Below you'll find the volume per atom and density of 14 crystals that contain silicon. Everything was calculated in UPET 0.3.1 at the PET-OMAD-S level. Just to be clear, the mean atomic mass comes from the formula, not from the calculations.

```
crystal           structure  mean atomic mass (u)  volume per atom (Å³)  density (g/cm³)
Hf5W3Si6Ge2            Pmm2                 109.9                 16.54            11.03
Ti4PdPt3SiSn3           R3m                 105.6                 18.63             9.41
TiPtSi         half-Heusler                  90.3                 16.61             9.03
Zr3WSi2                Fmm2                  85.6                 17.41             8.16
Si2SnPbC2                Cm                  67.7                 18.09             6.21
ZrTi2PdSi4               Pm                  50.7                 15.20             5.54
MoSiC2                 P3m1                  37.0                 11.43             5.38
CoNiMoSi6              I4mm                  42.5                 13.59             5.19
SiGe4                  C2/m                  63.7                 22.12             4.78
Si5GeN8               F-43m                  23.2                  8.53             4.52
Si5Sn3                 Amm2                  62.1                 24.87             4.14
LiAgSi2B2             P-3m1                  32.1                 13.16             4.05
Si2Sn                  Imm2                  58.3                 24.33             3.98
Si3C                   P3m1                  24.1                 14.50             2.76
```

The highest density in the table belongs to Hf5W3Si6Ge2, at 11.03 g/cm³, and the lowest to Si3C, at 2.76 g/cm³. In most cases, a crystal with a higher density also has a higher mean atomic mass. MoSiC2 and Si5Sn3 don't follow the trend. The density of MoSiC2 is 5.38 g/cm³, that of Si5Sn3 4.14 g/cm³, yet MoSiC2 has the lower mean atomic mass: 37.0 u against 62.1 u. Why is Si5Sn3 less dense than MoSiC2 when its atoms are heavier? Each atom in Si5Sn3 occupies 24.87 Å³, compared with 11.43 Å³ in MoSiC2, and that extra room outweighs the extra mass. The 3 crystals that contain titanium have a mean density of 7.99 g/cm³, the rest 5.47 g/cm³.